### Results for crystals of space group R-3: shear modulus, elastic constant C11 and volume per atom

The following table holds shear modulus, elastic constant C11 and volume per atom of 14 crystals of space group R-3, as computed with PBE in the unnamed code. PBE usually overestimates volumes slightly compared with measurement. The densities are therefore slightly too low.

```
crystal    shear modulus (GPa)  C11 (GPa)  volume per atom (Å³)
VMnB2O6                  59.17     292.41                 9.314
NiPtF6                   28.77      68.55                12.740
Li2TaNbO6                98.14     262.66                10.852
Li2NbVO6                 99.46     276.27                10.092
NaSbO3                   34.40     193.12                13.641
La2FeBiO6                39.08     213.27                14.934
PdPtF6                    7.02      31.96                14.408
Li2TaAsO6               112.38     297.56                 9.863
HfCoO3                   46.50     263.17                11.711
MgTiO3                   83.92     311.52                10.522
Sc4Ti3O12                98.14     358.64                10.894
HfNiO3                   65.19     272.43                11.520
MgCuO3                   62.87     247.40                10.117
Al3InO6                 101.41     378.19                 9.817
```

La2FeBiO6 has the largest volume per atom in the table, at 14.934 Å³, and VMnB2O6 the smallest, at 9.314 Å³. The table shows the volume per atom mostly running against the shear modulus: higher shear modulus, smaller volume per atom. Not every pair follows the pattern. For Li2TaNbO6 and VMnB2O6, the shear moduli are 98.14 GPa and 59.17 GPa, so Li2TaNbO6 has the higher shear modulus, yet the volumes per atom are 10.852 Å³ and 9.314 Å³, and the volume per atom of Li2TaNbO6 is the larger one.